Each row is one of 10 films with (001) faces, and the columns give its work function and density of states near the Fermi level as calculated with PBEsol using GPAW. The structures themselves were relaxed with PBE, not with the method used for the values.

```
crystal        crystal structure                     film  work function (eV)  DOS within 0.2 eV of the Fermi level (states/eV per atom)
TaB(001)               rock salt                    9.2 Å                 4.9                                                      0.203
Zr3Ti2C5(001)                  –  12 Å, Ti at the surface                 4.9                                                      0.191
Zr3Nb2C5(001)                  –  12 Å, Nb at the surface                 3.9                                                      0.182
CuS(001)                    Cmcm                   13.7 Å                 3.2                                                      0.226
TaC(001)               rock salt                   17.9 Å                 3.8                                                      0.333
SrCaSi2(001)                   –   8 Å, Sr at the surface                 2.8                                                      0.473
Pd2Pt(001)                I4/mmm                   17.8 Å                 5.2                                                      2.141
PtSn4(001)                  Ccce                    9.8 Å                 4.4                                                      0.530
NbW2(001)                 I4/mmm                    9.7 Å                 4.2                                                      1.607
NiSi(001)                   Pnma                   14.0 Å                 4.5                                                      0.407
```

Pd2Pt(001) has the largest work function, 5.2 eV, and SrCaSi2(001) the smallest, 2.8 eV. Compare the density of states near the Fermi level and work function columns: no clear pattern links them.